## Crystals of three elements: minimum direct gaps

Below are 12 crystals of three elements with their minimum direct gaps, calculated with PBE0@PBE using GPAW 26.7.0. Relaxation of the structures was done separately, with r2SCAN. The mean atomic mass is set by the formula alone, not by the calculations.

\begin{tabular}{lrrr}
\hline
crystal & structure & mean atomic mass (u) & minimum direct gap (eV) \\
\hline
ZnPbS2 & P-4m2 & 84.2 & 2.89 \\
KNbO3 & R3m & 36.0 & 5.67 \\
LuAlO3 & Imma & 50.0 & 7.11 \\
B3As2P & Imm2 & 35.5 & 3.24 \\
Zr3Hf2O10 & C2/m & 52.7 & 6.28 \\
Si2GeC & I-42d & 35.2 & 1.74 \\
CaSnN2 & R-3m & 46.7 & 2.68 \\
Mg2ZnO3 & P-3m1 & 27.0 & 5.61 \\
Mg5HgS6 & P3m1 & 42.9 & 3.06 \\
BaZrO3 & I4/mcm & 55.3 & 5.75 \\
Al2AsP & P-4m2 & 40.0 & 2.78 \\
K3AuO & Pm-3m & 66.1 & 2.66 \\
\hline
\end{tabular}

The minimum direct gap and the mean atomic mass show no clear relation in this table.